# Crystals of space group P3m1: minimum direct gaps

Here we have 17 crystals of space group P3m1, and the table gives their minimum direct gaps as we calculate them with PBE+D3(BJ) in SIESTA. The structures we start from come out of an earlier relaxation with PBEsol, not with the method used here. We don't compute the mean atomic mass. It follows directly from the chemical formula.

```
crystal     mean atomic mass (u)  minimum direct gap (eV)
GaAl3N4                    25.84                    3.508
Mg3Zn5O8                   32.99                    1.395
MgZn3O4                    35.56                    1.389
Ga3AlN4                    36.52                    2.457
MgZn7O8                    38.12                    1.183
MgZn2CdO4                  41.43                    0.508
Al4Ga4AsP7                 42.41                    1.318
SrGaSiH                    46.61                    1.197
MgCdS2                     50.21                    2.175
GaInN2                     53.14                    0.438
Be2CdHgS4                  57.41                    1.082
Ga2InP3                    57.86                    1.172
Ga2AsP                     61.34                    1.023
GaAlAs2                    61.64                    0.877
Cd3SeS2                    80.05                    1.012
Cd2SeS                     83.96                    0.971
Cd3TeSeS                   95.98                    0.182
```

- If we compare any two crystals, the one with the larger minimum direct gap most often has the lower mean atomic mass.
- One exception shows up with Ga2InP3 and MgZn2CdO4: Ga2InP3 has the larger minimum direct gap (1.172 eV against 0.508 eV), and still its mean atomic mass is higher, 57.86 u against 41.43 u.
- Among these crystals, 3 contain nitrogen. Their minimum direct gap averages 2.134 eV, compared with 1.106 eV for the others.
- If we scan the minimum direct gap column, GaAl3N4 comes out on top and Cd3TeSeS ends up at the bottom.